### Crystals that contain oxygen: maximum zone-centre phonon frequency without LO shift and band gap

Using VASP and TPSS, the maximum zone-centre phonon frequency without LO shift and band gap were calculated for 9 crystals that contain oxygen. The results are tabulated below.

| crystal | max. phonon at Γ, no LO shift (cm⁻¹) | band gap (eV) |
|---|---|---|
| GeO2 (rutile) | 820.21 | 1.3 |
| CdO (rock salt) | 262.21 | 0.0 |
| ZrGeO4 (P-4m2) | 698.56 | 1.0 |
| SnSiO4 (Pc) | 1070.72 | 2.7 |
| GeSnO4 (Cmmm) | 780.17 | 0.9 |
| TiO2 (P4_2/mnm) | 793.66 | 1.9 |
| HfSnO3 (cubic perovskite) | 594.79 | 1.8 |
| CaO (rock salt) | 276.80 | 3.8 |
| ScNbPb2O6 (Pmm2) | 725.51 | 2.4 |

In this set of crystals, the band gap shows no clear dependence on the maximum zone-centre phonon frequency without LO shift. Of all entries, SnSiO4 shows the highest maximum zone-centre phonon frequency without LO shift (1070.72 cm⁻¹). At the other end stands CdO, with 262.21 cm⁻¹.